This table contains 14 crystals of space group P2/m that contain platinum with their density, lattice parameter a and formation energy, calculated with PBEsol in GPAW 26.7.0. The mean atomic mass listed for each crystal follows directly from its formula.

```
crystal       density (g/cm³)  mean atomic mass (u)  a (Å)  formation energy (eV/atom)
MnFeNiPt               12.405                    91  4.406                       0.017
FeCo2Pt                12.644                    92  4.413                      -0.031
FeNiPtIr               16.002                   125  4.476                      -0.028
Cu2AgPt                12.907                   108  4.503                       0.000
FeNiPdPt               13.189                   104  4.510                      -0.087
CoCuPt2                15.971                   128  4.537                      -0.007
AgAuPt2                18.207                   174  4.842                      -0.021
PdPtTe2Se2              9.052                   119  4.998                      -0.374
Cu3PtSn4                9.511                   108  5.140                      -0.212
Li3PtSn4                6.725                    86  5.312                      -0.285
Au3PtSn4               11.993                   158  5.603                      -0.308
Al7Co5Pt2               8.458                    62  6.487                      -0.685
Al7Co3Ni2Pt2            8.367                    62  6.510                      -0.696
Al7Ni5Pt2               8.249                    62  6.533                      -0.740
```

In most cases, the higher the formation energy, the higher the density. The tendency does not hold for MnFeNiPt compared with FeNiPtIr. Although MnFeNiPt has the higher formation energy (0.017 eV/atom, against -0.028 eV/atom for FeNiPtIr), its density of 12.405 g/cm³ is lower than the 16.002 g/cm³ of FeNiPtIr. Density: maximum 18.207 g/cm³ for AgAuPt2, minimum 6.725 g/cm³ for Li3PtSn4. For the 3 entries that contain aluminium, the mean density is 8.358 g/cm³. It is 12.601 g/cm³ for all other entries.